This table gathers calculated values of the maximum zone-centre phonon frequency without LO shift and density of states at the Fermi level for 15 crystals of two elements. All of them come from LDA calculations run in VASP.

```
crystal             max. phonon at Γ, no LO shift (cm⁻¹)  DOS at the Fermi level (states/eV per atom)
VN (rock salt)                                    413.70                                        0.834
NiAg (WC type)                                    253.98                                        0.884
Ta2Si (I4/mcm)                                    440.41                                        0.534
GeSn (zinc blende)                                232.52                                        0.034
VC (rock salt)                                    585.41                                        0.537
InPt3 (Cu3Au type)                                191.42                                        0.790
GeSn (wurtzite)                                   238.28                                        0.026
ScN (rock salt)                                   318.20                                        0.034
NbC (rock salt)                                   551.58                                        0.354
ZrC (rock salt)                                   449.01                                        0.148
HfC (rock salt)                                   460.38                                        0.150
HfN (rock salt)                                   524.12                                        0.298
PtW (P4/nmm)                                      218.66                                        0.525
GePb (zinc blende)                                185.50                                        0.155
AgMo3 (Pm-3n)                                     240.03                                        0.672
```

Within this set of crystals, the maximum zone-centre phonon frequency without LO shift does not depend on the density of states at the Fermi level in any evident manner. The 3 crystals that contain germanium have a mean density of states at the Fermi level of 0.072 states/eV per atom, while the remaining crystals average 0.480 states/eV per atom.